Below are 12 crystals of space group P6_222. For each, the lattice parameter a and maximum atomic spin moment were calculated with PBE, using VASP 6.6.1.

| crystal | a (Å) | max. spin moment of an atom (μB) |
|---|---|---|
| LaCo2B | 5.598 | 0.00 |
| CrMoSn4 | 5.507 | 1.77 |
| LaNi2B | 5.477 | 0.00 |
| FeNiHg4 | 5.386 | 2.73 |
| Mg4MnRh | 5.386 | 3.65 |
| Mg2Mn2AuRu | 5.317 | 3.81 |
| Mg4CoCu | 5.243 | 0.64 |
| Mg4MnNi | 5.240 | 3.46 |
| YNi2B | 5.091 | 0.00 |
| LuCo2B | 5.064 | 0.00 |
| CrNiAg4 | 4.964 | 3.48 |
| MgNiC | 4.918 | 0.00 |

The crystals Mg4CoCu and Mg4MnNi have almost equal lattice parameter a (5.243 Å and 5.240 Å). Yet their maximum atomic spin moment is clearly different (0.64 μB and 3.46 μB). Knowing the lattice parameter a of a crystal in this table does not tell us much about its maximum atomic spin moment. The 3 crystals that contain manganese have a mean maximum atomic spin moment of 3.64 μB. For the others, the mean is 0.96 μB.